For 9 films that contain mercury, the mean nearest-neighbour distance and surface energy were calculated with PET-OMAD-S using UPET, and the results are gathered in the following table.

<table>
<tr><th>crystal</th><th>crystal structure</th><th>film</th><th>mean nearest-neighbour distance (Å)</th><th>surface energy (J/m²)</th></tr>
<tr><td>Cd2HgSeS2(11-20)</td><td>P3m1</td><td>6.4 Å</td><td>2.4960</td><td>0.352</td></tr>
<tr><td>HgSn3(0001)</td><td>P6_3/mmc</td><td>11.0 Å</td><td>3.2193</td><td>0.345</td></tr>
<tr><td>MgHgS2(110)</td><td>P4/mmm</td><td>8.1 Å</td><td>2.6168</td><td>0.332</td></tr>
<tr><td>Zn3HgS4(11-20)</td><td>P3m1</td><td>3.9 Å</td><td>2.2684</td><td>0.302</td></tr>
<tr><td>MgCdHgTe3(010)</td><td>Imm2</td><td>4.6 Å</td><td>2.7414</td><td>0.221</td></tr>
<tr><td>MgHg2SeS2(11-20)</td><td>P3m1</td><td>4.2 Å</td><td>2.3880</td><td>0.214</td></tr>
<tr><td>ZnHgSe2(11-20)</td><td>P3m1</td><td>4.1 Å</td><td>2.4223</td><td>0.193</td></tr>
<tr><td>Be2Cd2HgTe5(11-20)</td><td>R3m</td><td>8.6 Å</td><td>2.5850</td><td>0.174</td></tr>
<tr><td>ZnHgTeSe(11-20)</td><td>R3m</td><td>6.4 Å</td><td>2.5300</td><td>0.173</td></tr>
</table>

The largest mean nearest-neighbour distance in the table is found for HgSn3(0001), namely 3.2193 Å, and the smallest for Zn3HgS4(11-20), namely 2.2684 Å. In this table, the surface energy and the mean nearest-neighbour distance do not appear to be related in any clear way.